Calculated birefringence and effective hole mass of crystals of space group R3m that contain oxygen

VASP calculations with PBE supplied the birefringence and effective hole mass of the 6 crystals of space group R3m that contain oxygen tabulated below.

| crystal | birefringence, extraordinary less ordinary index | hole mass (mₑ) |
|---|---|---|
| KClO3 | -0.12 | 3.687 |
| KBrO3 | -0.14 | 1.911 |
| AlAsO3 | -0.06 | 1.422 |
| BaSrTi2O6 | -0.11 | 1.374 |
| HfTiPb2O6 | -0.09 | 0.670 |
| KIO3 | -0.13 | 0.664 |

Between KIO3, at 0.664 mₑ, and KClO3, at 3.687 mₑ, lie all other effective hole masses of the table. Across these crystals, effective hole masses and birefringences vary without evident connection.